Listed below are the mean nearest-neighbour distance, Grüneisen parameter and density of 8 crystals of space group R-3m, each of them calculated at the PBEsol level with VASP.

```
crystal,mean nearest-neighbour distance (Å),Grüneisen parameter at 300 K,density (g/cm³)
GaInN2,2.189,2.5,8.04
CdPb3S4,2.864,2.2,7.43
SnPbTe2,3.168,2.0,7.47
ZrAl2B6,1.983,1.8,4.21
TiSiN2,1.975,1.6,5.11
CsBiSe2,3.106,1.5,6.27
RbScS2,2.756,1.4,3.43
Sc2ZrB6,2.044,1.3,4.57
```

The largest Grüneisen parameter in the table is found for GaInN2, namely 2.5, and the smallest for Sc2ZrB6, namely 1.3. The Grüneisen parameter and the density broadly move together in this set, so that crystals with a larger Grüneisen parameter mostly show a higher density as well. The comparison between ZrAl2B6 and CsBiSe2 does not fit this picture. The Grüneisen parameter of ZrAl2B6 is 1.8, larger than the 1.5 of CsBiSe2, but the density of ZrAl2B6 is lower, at 4.21 g/cm³ compared with 6.27 g/cm³.